For 21 crystals that contain lanthanum I calculated the formation energy and mean nearest-neighbour distance with SevenNet-l3i5, using SevenNet, and the following table sets out the results. I have included the mean atomic mass, but it was not calculated in the same sense as the other columns. It comes from the formula alone.

```
crystal      structure  formation energy (eV/atom)  mean nearest-neighbour distance (Å)  mean atomic mass (u)
LaZn2             Imma                     -0.3769                               2.8418                 89.89
LaScAl4           Pmma                     -0.4825                               2.8963                 48.63
La2MnCoGe2       P-4m2                     -0.5693                               2.6656                 89.49
La2MnCoSiGe       Pmm2                     -0.5815                               2.6030                 82.07
KLaNb2Se6       P4/mmm                     -0.9748                               2.7532                 83.76
La5Sb3        P6_3/mcm                     -1.0237                               3.2662                132.48
La2ZrS2N2        P-6m2                     -1.4275                               2.5225                 65.88
LaAgSO           I-4m2                     -1.5306                               2.5627                 73.71
LaCuTeO         P4/nmm                     -1.9120                               2.5324                 86.51
BaNaLaTeO6       F-43m                     -2.1684                               2.1607                 52.28
LaS          rock salt                     -2.1746                               2.9396                 85.48
LaGaO3          I4/mcm                     -2.6678                               2.0912                 51.33
La8SeS7O4           Pm                     -2.6818                               2.5894                 73.93
LiLaTa2O6       P4/mmm                     -2.7110                               2.1718                 60.37
Ba2LaNbO6       P4/mmm                     -2.7819                               2.3007                 60.25
LaNbO4            Cmmm                     -2.8580                               2.0781                 49.30
LaAlO3        P6_3/mmc                     -3.0978                               1.9787                 42.78
LaYBe2O5            Cc                     -3.1121                               1.7907                 36.20
NaLaHf2O6         Amm2                     -3.2622                               2.1377                 61.49
LaLu3Zr4O14       R-3m                     -3.4084                               2.1522                 56.94
La3ScO6             R3                     -3.4104                               2.2308                 55.77
```

As a rough rule, the higher the formation energy, the larger the mean nearest-neighbour distance, with some exceptions. I would point to La2MnCoSiGe and LaS as a case that goes against this. Although La2MnCoSiGe has the higher formation energy (-0.5815 eV/atom, compared with -2.1746 eV/atom), its mean nearest-neighbour distance (2.6030 Å) is smaller than that of LaS (2.9396 Å). For BaNaLaTeO6 and LaS the formation energy is nearly the same, -2.1684 eV/atom and -2.1746 eV/atom, whereas the mean nearest-neighbour distance is clearly different, 2.1607 Å and 2.9396 Å.